### Crystals of space group P2/m that contain nitrogen and their formation energy, Young's modulus, lattice parameter a and Debye temperature

The table below lists formation energy, Young's modulus, lattice parameter a and Debye temperature for 8 crystals of space group P2/m that contain nitrogen. All values are calculated, using PET-MAD-S 1.6 in UPET.

```
crystal    formation energy (eV/atom)  Young's modulus (GPa)  a (Å)  elastic Debye temperature (K)
ZrWMo2N4                      -0.7362                 434.49  4.994                            620
HfTiMo2N4                     -1.1139                 423.86  5.017                            643
ZrTi2N3                       -1.9289                 364.29  5.365                            742
V6CN5                         -1.0957                 322.77  5.008                            724
YSc4InN6                      -1.7828                 322.65  5.591                            718
Y4Sc3InN8                     -1.7938                 287.32  5.762                            638
Nb6CN5                        -1.0877                 256.08  5.434                            518
Ta6CN5                        -0.9909                 244.12  5.424                            373
```

Debye temperature and formation energy tend to go opposite ways. Where the Debye temperature is higher, the formation energy is usually lower. V6CN5 and Y4Sc3InN8 go against this. V6CN5 has the higher Debye temperature of the two (724 K against 638 K), but its formation energy is higher: -1.0957 eV/atom against -1.7938 eV/atom. A similar Debye temperature doesn't mean a similar formation energy. V6CN5 has 724 K and YSc4InN6 has 718 K, yet their formation energies are -1.0957 eV/atom and -1.7828 eV/atom.